The maximum zone-centre phonon frequency without LO shift and Young's modulus reported here for 12 crystals that contain silicon are calculated values. I obtained them with rigid-ion Morse, as implemented in LAMMPS 22 Jul 2025, and list them in the table.

```
crystal	structure	max. phonon at Γ, no LO shift (cm⁻¹)	Young's modulus (GPa)
Ti2SiGeO8	Imm2	956.76	349
ZnSiO3	Pnma	938.29	303
BaSiO3	cubic perovskite	739.67	204
MgSiO3	R32	914.38	202
Sc2SiGeO7	Cm	1040.83	185
SrNiSi2O6	C2/c	959.40	153
Zn4SiSnO8	F-43m	918.30	140
BaSiO3	Amm2	852.71	127
Zn4SiGeO8	I-4	896.88	113
MgZnSiO4	I2_12_12_1	901.18	105
SiO2	P6_222	1076.89	58
Si3GeO8	C2	1082.61	44
```

The maximum zone-centre phonon frequency without LO shift ranges from 739.67 cm⁻¹ for BaSiO3 (cubic perovskite) to 1082.61 cm⁻¹ for Si3GeO8. The maximum zone-centre phonon frequencies without LO shift and Young's moduli in the table do not vary together in any evident manner. A similar Young's modulus does not imply a similar maximum zone-centre phonon frequency without LO shift here. The Young's modulus of BaSiO3 (cubic perovskite) is 204 GPa and that of MgSiO3 is 202 GPa, but their maximum zone-centre phonon frequencies without LO shift are 739.67 cm⁻¹ and 914.38 cm⁻¹.